B3LYP calculations in VASP 6.6.1 gave the minimum direct gaps listed here for 12 crystals that contain carbon. The crystal structures had been relaxed with PBE beforehand. The mean atomic mass needed no calculation beyond the formula.

\begin{tabular}{lrrr}
\hline
crystal & structure & mean atomic mass (u) & minimum direct gap (eV) \\
\hline
KCdCO3F & P-6m2 & 33 & 3.8 \\
KPbCO3F & P-6m2 & 46 & 5.4 \\
KCaCO3F & P-6m2 & 23 & 6.3 \\
SiC & zinc blende & 20 & 6.4 \\
Ti2CO2 & I-4m2 & 28 & 2.5 \\
KSrCO3F & P-6m2 & 29 & 6.1 \\
HfTiSi2C4 & P3m1 & 41 & 2.4 \\
Ge5C3 & P-43m & 50 & 0.5 \\
Si4SnC5 & P3m1 & 29 & 3.8 \\
SnC & zinc blende & 65 & 1.8 \\
NaLiC2 & Imm2 & 13 & 5.4 \\
SiSnC2 & P6\_3mc & 43 & 3.5 \\
\hline
\end{tabular}

Where the mean atomic mass was higher, the minimum direct gap was mostly smaller. The comparison of KPbCO3F with Ti2CO2 ran the other way. With 46 u against 28 u, KPbCO3F had the higher mean atomic mass, yet its minimum direct gap of 5.4 eV was larger than the 2.5 eV of Ti2CO2. Crystals that contain potassium, 4 in all, averaged 5.4 eV in minimum direct gap, against 3.3 eV for the remaining ones.